This table presents the minimum direct gap, ionisation energy, surface energy and electron affinity of 15 films that contain aluminium. The values were computed with PBEsol using GPAW 26.7.0.

```
crystal           crystal structure    film  minimum direct gap (eV)  ionisation energy (eV)  surface energy (J/m²)  electron affinity (eV)
Al3SbAs2(11-20)                P3m1   8.3 Å                    1.101                     5.1                   0.67                   4.317
AlGa2BAs4(11-20)               P3m1   3.8 Å                    1.441                     5.3                   0.46                   3.966
AlWN2(11-20)                   P3m1   5.9 Å                    0.396                     3.9                   1.50                   3.566
AlIn2Sb3(100)                 I-4m2   9.1 Å                    0.803                     4.7                   0.50                   3.967
Al2PN(11-20)                    R3m   5.2 Å                    0.771                     5.2                   0.89                   4.452
AlInAsP(010)                     Cc   4.1 Å                    1.951                     5.6                   0.62                   3.744
Al2O3(100)                     C2/m  17.3 Å                    4.492                     6.9                   0.77                   2.603
AlInS3(11-20)                   R3c  12.6 Å                    1.038                     6.1                   0.64                   5.092
AlGa2As3(100)                  Imm2   4.0 Å                    1.776                     5.4                   0.60                   3.752
AlSb(110)               zinc blende  19.6 Å                    1.176                     4.9                   0.64                   4.290
AlIn2Cu3O6(100)                C2/m  14.1 Å                    0.171                     5.7                   1.80                   5.543
AlGaS3(010)                      Cm   3.6 Å                    1.386                     5.6                   0.44                   4.197
AlGaInSb3(100)                 Imm2   8.9 Å                    0.624                     4.6                   0.54                   4.017
Al2Si2O7(001)                  C2/c   8.8 Å                    4.840                     6.9                   1.50                   2.167
AlBN2(11-20)                   P3m1   8.6 Å                    2.745                     5.2                   1.02                   2.440
```

The surface energy and the ionisation energy show no evident connection across these crystals. The surface energy is highest for AlIn2Cu3O6(100), with 1.80 J/m², and lowest for AlGaS3(010), with 0.44 J/m².